A look at shear modulus, mean nearest-neighbour distance and Poisson's ratio across crystals of three elements

So what's in the table: 14 crystals of three elements, with shear modulus, mean nearest-neighbour distance and Poisson's ratio for each, worked out using SevenNet-0+D3(BJ) in SevenNet.

```
crystal	structure	shear modulus (GPa)	mean nearest-neighbour distance (Å)	Poisson's ratio
Bi4TeSe5	Cm	12.0	2.9140	0.352
MgCdSe2	R3m	15.2	2.5871	0.359
ScNbAs2	P-6m2	31.7	2.6245	0.373
InAsO4	P3_121	8.2	1.7778	0.337
Mo2TeS3	Imm2	16.7	2.4509	0.369
GaCuS2	Amm2	18.8	2.2695	0.372
Sn3Se5S	P3m1	14.1	2.7059	0.343
Sb4Se5S	Pmn2_1	12.4	2.6858	0.312
TiSnS4	P3m1	17.1	2.4959	0.304
Sb8Se3S9	Pm	13.2	2.5999	0.309
MnCdSe2	R3m	10.4	2.5497	0.405
SrTeO3	P2_1/m	20.5	2.0387	0.299
Sb2Te2S	R3m	5.9	2.9003	0.419
ZrSi5N8	F-43m	87.8	1.8634	0.370
```

There's no obvious trend connecting mean nearest-neighbour distance with Poisson's ratio in these data.